### Change in volume per atom and distance to the site's neighbours across point defects in crystals that contain silicon

For each of 12 point defects in crystals that contain silicon, we calculated the change in volume per atom and distance to the site's neighbours with MACE-MPA-0+D3(BJ), using MACE.

```json
[
  {"crystal": "Bi2SiO5", "crystal structure": "Cmc2_1", "defect": "Ti-doped, cell of 32 atoms", "change in volume (%)": -0.957, "mean distance to neighbours (Å)": 2.115},
  {"crystal": "SiGeSn2O8", "crystal structure": "C2", "defect": "Al-doped, cell of 24 atoms", "change in volume (%)": -3.001, "mean distance to neighbours (Å)": 1.767},
  {"crystal": "Co8Si7Ge", "crystal structure": "R3", "defect": "Pt-doped, cell of 32 atoms", "change in volume (%)": 2.014, "mean distance to neighbours (Å)": 2.600},
  {"crystal": "ZnSiO3", "crystal structure": "R3m", "defect": "16.7% N", "change in volume (%)": -0.224, "mean distance to neighbours (Å)": 1.804},
  {"crystal": "Hf3Si3N8", "crystal structure": "R3", "defect": "Ge-doped, cell of 28 atoms", "change in volume (%)": 4.020, "mean distance to neighbours (Å)": 2.141},
  {"crystal": "Si5SnC6", "crystal structure": "P3m1", "defect": "P-doped, cell of 36 atoms", "change in volume (%)": -0.353, "mean distance to neighbours (Å)": 1.827},
  {"crystal": "Si3SnO8", "crystal structure": "Cmmm", "defect": "Ge-doped, cell of 24 atoms", "change in volume (%)": 2.219, "mean distance to neighbours (Å)": 1.902},
  {"crystal": "MgZnSi2N4", "crystal structure": "Pc", "defect": "O-doped, cell of 32 atoms", "change in volume (%)": 0.496, "mean distance to neighbours (Å)": 1.791},
  {"crystal": "Co2SiGe", "crystal structure": "P2_1", "defect": "25% Sb", "change in volume (%)": 4.949, "mean distance to neighbours (Å)": 2.680},
  {"crystal": "Si3N4", "crystal structure": "P31c", "defect": "B-doped, cell of 28 atoms", "change in volume (%)": -2.944, "mean distance to neighbours (Å)": 1.594},
  {"crystal": "SiC", "crystal structure": "Cmc2_1", "defect": "25% N, −1% biaxial strain in the (10-10) plane", "change in volume (%)": -0.612, "mean distance to neighbours (Å)": 1.936},
  {"crystal": "MgAl2SiO6", "crystal structure": "P-3m1", "defect": "In-doped, cell of 40 atoms", "change in volume (%)": 0.352, "mean distance to neighbours (Å)": 2.123}
]
```

There is a general trend for the change in volume per atom and the distance to the site's neighbours to rise together, although it does not hold for every crystal. Compare O-doped MgZnSi2N4 and Ti-doped Bi2SiO5. The change in volume per atom of O-doped MgZnSi2N4 (0.496 %) is larger than that of Ti-doped Bi2SiO5 (-0.957 %), but the distance to the site's neighbours of O-doped MgZnSi2N4 (1.791 Å) is smaller than that of Ti-doped Bi2SiO5 (2.115 Å). At the two ends of the distance to the site's neighbours range stand Co2SiGe with 25% Sb, at the top with 2.680 Å, and B-doped Si3N4, at the bottom with 1.594 Å.